# Table of lattice parameter a and band gap for crystals of space group P-42m

This entry recorded the lattice parameter a and band gap of 7 crystals of space group P-42m. All values were calculated at the PBE+D3(BJ) level with SIESTA 5.4.2.

```
crystal      a (Å)  band gap (eV)
In4SbAsP2   6.1411            0.0
AlIn7As8    6.0865            0.0
AlGaIn2As4  5.9118            0.3
Ga4SbAsP2   5.7125            0.3
AlIn7P8     5.8668            1.0
CaZn6CdS8   5.5751            2.1
MgZn6CdS8   5.5077            2.2
```

The table showed a tendency for crystals of larger lattice parameter a to have a smaller band gap. An exception was AlIn7P8: its lattice parameter a of 5.8668 Å was larger than the 5.7125 Å of Ga4SbAsP2, yet its band gap, 1.0 eV, was larger than that of Ga4SbAsP2, 0.3 eV. Averaged over the 4 crystals that contain indium, the lattice parameter a was 6.0015 Å, and over the rest 5.5984 Å. In4SbAsP2 showed the largest lattice parameter a in the table (6.1411 Å), while the smallest lattice parameter a, 5.5077 Å, was found for MgZn6CdS8. Measured band gaps are usually larger than those obtained with PBE+D3(BJ), and the values recorded here were read with this in mind.